Table of band gaps for crystals that contain cadmium

For 9 crystals that contain cadmium, the band gaps were calculated with LDA. The program used was FLEUR. The table below shows the results. The crystal structures were relaxed beforehand with a different method, PBE+D3(BJ). The mean atomic mass follows from the chemical formula alone, so it is not a calculated result.

| crystal | structure | band gap (eV) | mean atomic mass (u) |
|---|---|---|---|
| MgCdBr2Cl2 | Cm | 3.026 | 61.2 |
| CdTe | zinc blende | 0.457 | 120.0 |
| CdI2 | P-3m1 | 1.967 | 122.1 |
| CdF2 | P-3m1 | 2.236 | 50.1 |
| CdPbTe2 | R3m | 0.627 | 143.7 |
| CdCl2 | P-3m1 | 3.149 | 61.1 |
| CdSn3O4 | P4mm | 0.397 | 66.6 |
| CdBi2 | I4/mmm | 0.000 | 176.8 |
| CdBr2 | P-3m1 | 2.473 | 90.7 |

Among these crystals, the band gap ranges from 0.000 eV for CdBi2 to 3.149 eV for CdCl2. In general, the mean atomic mass is lower where the band gap is larger, although there are exceptions. CdI2 and CdSn3O4 do not follow this tendency. CdI2 has the larger band gap (1.967 eV against 0.397 eV), but its mean atomic mass is higher (122.1 u against 66.6 u).